# Computed mean nearest-neighbour distance, density and formation energy of crystals that contain tellurium

We consider 7 crystals that contain tellurium. Their mean nearest-neighbour distance, density and formation energy were computed in SIESTA 5.4.2 at the LDA level and are listed below. The mean atomic mass is not a result of the calculations. It follows directly from the formula.

| crystal | mean atomic mass (u) | mean nearest-neighbour distance (Å) | density (g/cm³) | formation energy (eV/atom) |
|---|---|---|---|---|
| WSnTe4 (P-6m2) | 135.49 | 2.900 | 8.377 | 0.07 |
| InSb3Te6 (Cm) | 124.57 | 2.994 | 6.709 | -0.16 |
| Te8Se (C2) | 122.20 | 2.881 | 6.526 | -0.01 |
| In4TeSe2S (P3m1) | 97.11 | 2.660 | 5.611 | -0.47 |
| MnCr3Te4 (P2/m) | 90.17 | 2.733 | 7.357 | 0.17 |
| Sn4TeSeS6 (Pm) | 72.81 | 2.624 | 5.200 | -0.50 |
| Mg3CdTe2SeS (Pmm2) | 68.94 | 2.583 | 4.026 | -0.92 |

The mean nearest-neighbour distance reaches its maximum for InSb3Te6 and its minimum for Mg3CdTe2SeS. The two values are 2.994 Å and 2.583 Å. A trend is visible. Crystals with a larger mean nearest-neighbour distance mostly show a higher mean atomic mass. InSb3Te6 is an exception. Its mean nearest-neighbour distance is larger than that of WSnTe4 (2.994 Å against 2.900 Å). Yet its mean atomic mass, 124.57 u, is lower than that of WSnTe4, 135.49 u.